## Calculated ionisation energy, electron affinity and minimum direct gap of films that contain mercury

Here you'll find 12 films that contain mercury. For each, the ionisation energy, electron affinity and minimum direct gap were calculated with HSE06 in VASP 6.6.1. Before these calculations, all structures had been relaxed with PBEsol.

| crystal | crystal structure | film | ionisation energy (eV) | electron affinity (eV) | minimum direct gap (eV) |
|---|---|---|---|---|---|
| ScGaHgO4(11-20) | R3m | 8.3 Å | 7.044 | 4.161 | 2.950 |
| Cd2HgSeS2(11-20) | P3m1 | 4.2 Å | 6.252 | 3.597 | 2.655 |
| Hg2SeS(11-20) | P3m1 | 6.4 Å | 6.188 | 4.178 | 2.025 |
| MgHg2SeS2(11-20) | P3m1 | 6.3 Å | 6.182 | 3.913 | 2.269 |
| ZnCdHgSe3(11-20) | P3m1 | 6.3 Å | 6.098 | 3.925 | 2.172 |
| HgS(110) | zinc blende | 10.4 Å | 6.046 | 4.676 | 1.370 |
| CdHgTeS(11-20) | R3m | 4.4 Å | 5.934 | 3.544 | 2.390 |
| MgHgTeSe(11-20) | R3m | 11.1 Å | 5.831 | 4.107 | 1.725 |
| HgSe(10-10) | wurtzite | 15.1 Å | 5.712 | 4.944 | 0.767 |
| MgZnHgTe3(11-20) | P3m1 | 11.2 Å | 5.683 | 3.667 | 2.015 |
| Ga10Hg5Se6S4(010) | – | 9 Å, S at the surface | 5.288 | 3.903 | 1.565 |
| Hg2Pb3Te5(11-20) | – | 11 Å, Hg at the surface | 5.123 | 4.454 | 1.138 |

Among these, ScGaHgO4(11-20) has the largest minimum direct gap (2.950 eV) and HgSe(10-10) has the smallest minimum direct gap (0.767 eV). On the whole, a higher ionisation energy goes along with a larger minimum direct gap in this table. Not every pair fits. The ionisation energy of Hg2SeS(11-20) is higher than that of CdHgTeS(11-20) (6.188 eV against 5.934 eV), and still the minimum direct gap of Hg2SeS(11-20) is smaller (2.025 eV against 2.390 eV). On average, the minimum direct gap is 2.406 eV for the 3 crystals that contain cadmium and 1.758 eV for the rest.